### Minimum direct gaps of crystals that contain scandium

Calculated values of minimum direct gaps are reported here for 7 crystals that contain scandium. They were obtained with Quantum ESPRESSO at the revPBE level. The crystal structures had previously been relaxed with PBEsol. We note that the mean atomic mass follows from the composition and was not computed.

| crystal | structure | mean atomic mass (u) | minimum direct gap (eV) |
|---|---|---|---|
| Lu2YScO6 | R32 | 57.98 | 3.70 |
| ScInN2 | P-4m2 | 46.95 | 2.06 |
| La2ScAlO6 | I4/m | 44.58 | 3.63 |
| Sc3In2N5 | I4/mmm | 43.45 | 0.64 |
| Sc3InN4 | I4/mmm | 38.21 | 0.76 |
| Sc2GaN3 | Immm | 33.61 | 1.78 |
| Sc3Al2N5 | I4/mmm | 25.89 | 0.35 |

On the whole, the minimum direct gap tends to be larger where the mean atomic mass is higher. Sc3In2N5 and Sc2GaN3 provide a counterexample. The mean atomic mass of Sc3In2N5 is higher (43.45 u against 33.61 u), but the minimum direct gap of Sc3In2N5 is smaller (0.64 eV against 1.78 eV).

A mean minimum direct gap of 1.15 eV is found for the 3 crystals that contain indium, and a mean of 2.37 eV for all others. The values of minimum direct gap span the interval between 0.35 eV, for Sc3Al2N5, and 3.70 eV, for Lu2YScO6.